I computed the densities of states near the Fermi level of 12 crystals that contain zirconium at the PBE level with FLEUR MaX-R8.1, and the table below summarizes the values. Prior to these calculations, the crystal structures were relaxed with PBEsol. The column with the mean atomic mass is determined by the formula of each crystal rather than by the calculations.

| crystal | structure | DOS within 0.2 eV of the Fermi level (states/eV per atom) | mean atomic mass (u) |
|---|---|---|---|
| Zr3TiSi4 | Pm | 0.28 | 54 |
| ZrCo2 | cubic Laves | 1.23 | 70 |
| Zr2AlC | P6_3/mmc | 0.33 | 55 |
| ZrTaRuN3 | P-6 | 0.59 | 69 |
| Zr4Al2SbP | Pm | 0.34 | 71 |
| Zr2WC | P6_3/mmc | 0.89 | 95 |
| ScZrPd4 | F-43m | 0.86 | 94 |
| ZrRuSi2 | Pmn2_1 | 0.51 | 62 |
| ZrTiSiGe | Pm | 0.28 | 60 |
| Zr3TiN4 | R-3m | 0.33 | 47 |
| Zr3Nb3SnSb | R3 | 1.36 | 99 |
| Zr3Pt | P6_3/mmc | 1.07 | 117 |

For ZrCo2 and ZrTaRuN3 I obtain nearly equal mean atomic masses (70 u and 69 u) but distinctly different densities of states near the Fermi level, namely 1.23 states/eV per atom and 0.59 states/eV per atom. In general, the density of states near the Fermi level is higher where the mean atomic mass is higher, though not in every case. This does not hold for Zr4Al2SbP and ZrTaRuN3. Although the mean atomic mass of Zr4Al2SbP is higher (71 u compared with 69 u), its density of states near the Fermi level of 0.34 states/eV per atom is lower than the 0.59 states/eV per atom of ZrTaRuN3. The mean density of states near the Fermi level is 0.30 states/eV per atom among the 3 crystals that contain titanium and 0.80 states/eV per atom among the others.